# Calculated surface energy, minimum direct gap and electron affinity for films with (11-20) faces that contain fluorine

We ran PBE calculations in Quantum ESPRESSO on 9 films with (11-20) faces that contain fluorine, and the table shows the resulting surface energy, minimum direct gap and electron affinity.

| crystal | crystal structure | film | surface energy (J/m²) | minimum direct gap (eV) | electron affinity (eV) |
|---|---|---|---|---|---|
| BaCaF4(11-20) | R-3m | 8.4 Å | 0.3 | 5.5 | 0.985 |
| SrPbF4(11-20) | R-3m | 8.4 Å | 0.3 | 5.0 | 1.436 |
| YAgF4(11-20) | R-3m | 7.9 Å | 0.4 | 2.8 | 3.483 |
| Sr2ClF3(11-20) | R3m | 6.3 Å | 0.5 | 4.7 | 1.409 |
| LiHF2(11-20) | R-3m | 6.1 Å | 0.2 | 7.5 | 1.381 |
| CsSbF6(11-20) | R-3 | 4.1 Å | 0.1 | 5.3 | 3.959 |
| BaSrF4(11-20) | R-3m | 6.5 Å | 0.5 | 5.2 | 1.014 |
| Ca2ClF3(11-20) | R3m | 7.8 Å | 0.5 | 5.1 | 1.509 |
| Ca2NF(11-20) | R-3m | 3.5 Å | 0.9 | 0.7 | 1.855 |

Of all the crystals in the table, LiHF2(11-20) has the largest minimum direct gap at 7.5 eV, while Ca2NF(11-20) has the smallest at 0.7 eV. As a rule of thumb for this table, a larger minimum direct gap goes along with a lower surface energy, though not in every case. The tendency does not hold for BaSrF4(11-20) and SrPbF4(11-20). Although the minimum direct gap of BaSrF4(11-20) is larger (5.2 eV against 5.0 eV), its surface energy is higher than that of SrPbF4(11-20) (0.5 J/m² against 0.3 J/m²).